Results for point defects in crystals that contain tungsten: maximum shift of a host atom, defect formation energy and outward shift of the neighbours

This table covers 7 point defects in crystals that contain tungsten. The maximum shift of a host atom, defect formation energy and outward shift of the neighbours shown for each were computed with PBE+D3(BJ), and the runs were done in the unnamed code.

\begin{tabular}{lrrrrr}
\hline
crystal & crystal structure & defect & max. shift of a host atom (Å) & defect formation energy (eV) & mean outward shift of neighbours (Å) \\
\hline
W4Se5S3 & Cm & S-on-W antisite (site 4 of 4), cell of 24 atoms & 0.139 & 4.95 & 0.029 \\
NbW3S8 & Pmm2 & S vacancy (site 3 of 4), cell of 23 atoms & 0.095 & 3.34 & -0.053 \\
WMoSe4 & P-6m2 & Se vacancy (next to 3 W), cell of 23 atoms & 0.097 & 3.21 & -0.078 \\
WSe2 & P6\_3/mmc & W vacancy, cell of 23 atoms & 0.051 & 3.17 & -0.037 \\
WMoSe2S2 & Cm & S-on-W antisite, cell of 36 atoms & 0.351 & 5.87 & 0.128 \\
WMo3S8 & Pmm2 & S vacancy (site 4 of 4), cell of 23 atoms & 0.039 & 3.34 & -0.026 \\
WMoS4 & P-6m2 & Mo vacancy, cell of 23 atoms & 0.029 & 6.92 & -0.016 \\
\hline
\end{tabular}

Crystals with a larger outward shift of the neighbours mostly have a higher defect formation energy as well, though the trend is not strict. The trend does not hold for the S-on-W antisite in W4Se5S3 and the Mo vacancy in WMoS4. With 0.029 Å against -0.016 Å, the S-on-W antisite in W4Se5S3 has the larger outward shift of the neighbours, and still its defect formation energy, at 4.95 eV, is lower than that of the Mo vacancy in WMoS4, at 6.92 eV. The outward shift of the neighbours is largest for the S-on-W antisite in WMoSe2S2, with 0.128 Å, and smallest for the Se vacancy in WMoSe4, with -0.078 Å.

The defect energies are for neutral defects, with atoms exchanged with the pure elements.